Crystals that contain caesium: calculated effective electron mass and band gap

The table below lists the calculated effective electron mass and band gap of 17 crystals that contain caesium. All values were obtained with PBE in SIESTA 5.4.2.

\begin{tabular}{lrr}
\hline
crystal & electron mass (mₑ) & band gap (eV) \\
\hline
CsCa2Nb3O10 (P4/mmm) & 0.46 & 1.48 \\
Cs2BrCl (C2/m) & 0.39 & 4.51 \\
CsY2AsC (P4mm) & 0.68 & 0.41 \\
Cs4TiSnI12 (R-3m) & 0.33 & 0.30 \\
CsScSO (Pmm2) & 0.51 & 1.30 \\
CsGeI3 (P4/mbm) & 0.12 & 0.64 \\
CsInCl2 (Cmcm) & 0.81 & 1.82 \\
CsK3Cl4 (Pm-3m) & 0.45 & 4.65 \\
CsCaF3 (cubic perovskite) & 0.45 & 6.93 \\
Cs2SnPbICl5 (Pmmm) & 0.25 & 1.22 \\
Cs2BrClO6 (Cm) & 1.05 & 3.71 \\
CsInO2 (P6\_3/mmc) & 0.28 & 1.82 \\
Cs2Sn2Br3Cl3 (P-4m2) & 0.16 & 0.81 \\
Cs2CdPbBr6 (P4/mmm) & 0.30 & 1.43 \\
Cs2Y2Cd2TeSe5 (Amm2) & 0.24 & 2.03 \\
Cs2NaLiH4O4 (Cm) & 0.50 & 2.72 \\
Cs2S3 (Cmc2\_1) & 0.65 & 1.33 \\
\hline
\end{tabular}

Within this table, the band gap and the effective electron mass show no clear relation to each other. For the 3 crystals that contain iodine, the mean band gap comes to 0.72 eV, against 2.50 eV for all others.